This table gives density of states near the Fermi level and Fermi velocity for 6 crystals of three elements. The values are not measured. They were calculated with PBE+U, using VASP 6.6.1. The structures used here are not relaxed with the same method. They were relaxed earlier with PBE. The column with the mean atomic mass was not calculated. It is obtained from the formula of each crystal.

```
crystal            DOS within 0.2 eV of the Fermi level (states/eV per atom)  mean atomic mass (u)  mean Fermi velocity (×10⁵ m/s)
GaCuO2 (P3m1)                                                           0.24                 41.32                             1.8
InCuO2 (P3m1)                                                           0.34                 52.59                             1.9
VAuO2 (R-3m)                                                            0.42                 69.98                             3.6
AuSbO2 (R-3m)                                                           0.57                 87.68                             3.5
LuYIn2 (Heusler)                                                        0.61                123.38                             4.4
SmLuIn2 (Heusler)                                                       2.33                138.74                             1.6
```

For these crystals, the density of states near the Fermi level and the Fermi velocity are not related in any obvious way.